Listed here are 16 crystals of space group Pmm2 with their Young's modulus, formation energy and Debye temperature, as calculated with SevenNet-l3i5 in SevenNet.

```
crystal	Young's modulus (GPa)	formation energy (eV/atom)	elastic Debye temperature (K)
TiNbN2	364	-1.275	707
RhRu11	223	0.003	362
BaHf2PbO6	194	-2.970	394
BaSn2PbO6	192	-1.773	427
Sr2ZrHfO6	171	-3.279	444
CuIrW2	156	0.044	245
KLaZr2O6	154	-3.145	459
BaCaZr2O6	152	-3.178	460
MnFe3CoPd3	149	-0.056	343
Li2TaNbO6	147	-2.529	481
MnCoCu3Pd3	119	-0.050	302
Al4SbAsP2	82	-0.448	362
Zn2Be2TeSe3	74	-0.650	288
LuYZrTa	62	0.247	182
Cu5PdSn2	58	-0.107	205
Mg2Cd2TeSe3	40	-0.857	197
```

The highest Young's modulus in the table belongs to TiNbN2 (364 GPa), the lowest to Mg2Cd2TeSe3 (40 GPa). I see a general tendency for the Young's modulus to be higher in crystals whose Debye temperature is higher. The Young's modulus of Li2TaNbO6 is lower than that of RhRu11 (147 GPa against 223 GPa), even though Li2TaNbO6 has the higher Debye temperature (481 K against 362 K). Another case that does not fit is Al4SbAsP2 compared with CuIrW2. With 362 K against 245 K, Al4SbAsP2 has the higher Debye temperature, and still its Young's modulus of 82 GPa is lower than the 156 GPa I obtain for CuIrW2.